Calculated band gap, energy above the bulk, electron affinity and ionisation energy: sheets that contain oxygen

The band gap, energy above the bulk, electron affinity and ionisation energy in the following table are calculated values. They were obtained with PBE+D3(BJ) in GPAW 26.7.0 for 10 sheets that contain oxygen.

| crystal | form | band gap (eV) | energy above the bulk (J/m²) | electron affinity (eV) | ionisation energy (eV) |
|---|---|---|---|---|---|
| NiO2 | single layer | 1.31 | 0.3 | 6.8 | 8.13 |
| Ge2CO2 | 2 layers | 1.54 | 0.4 | 5.9 | 7.45 |
| PtO2 | 5 layers | 1.37 | 0.5 | 5.5 | 6.92 |
| ZrMo2O8 | single layer | 3.26 | 0.5 | 5.5 | 8.81 |
| SI2O6 | 2 layers | 2.00 | 0.2 | 5.3 | 7.28 |
| Bi2BrClO2 | single layer | 2.56 | 0.3 | 4.7 | 7.29 |
| Sb2Te2O | single layer | 0.80 | 0.6 | 3.8 | 4.55 |
| MgZnH4O4 | single layer | 2.50 | 0.6 | 1.4 | 3.89 |
| AlHO2 | 3 layers | 4.49 | 1.1 | 1.2 | 5.73 |
| NaBH4O4 | 2 layers | 4.69 | 0.6 | 1.2 | 5.85 |

If you compare the electron affinity and the ionisation energy column, you will see that a larger electron affinity mostly goes with a higher ionisation energy. One exception is PtO2, whose electron affinity of 5.5 eV is larger than the 4.7 eV of Bi2BrClO2, whilst its ionisation energy, 6.92 eV, is lower than 7.29 eV. The ionisation energy ranges from 3.89 eV for MgZnH4O4 to 8.81 eV for ZrMo2O8. The 3 crystals that contain hydrogen have a mean ionisation energy of 5.16 eV, the others one of 7.20 eV.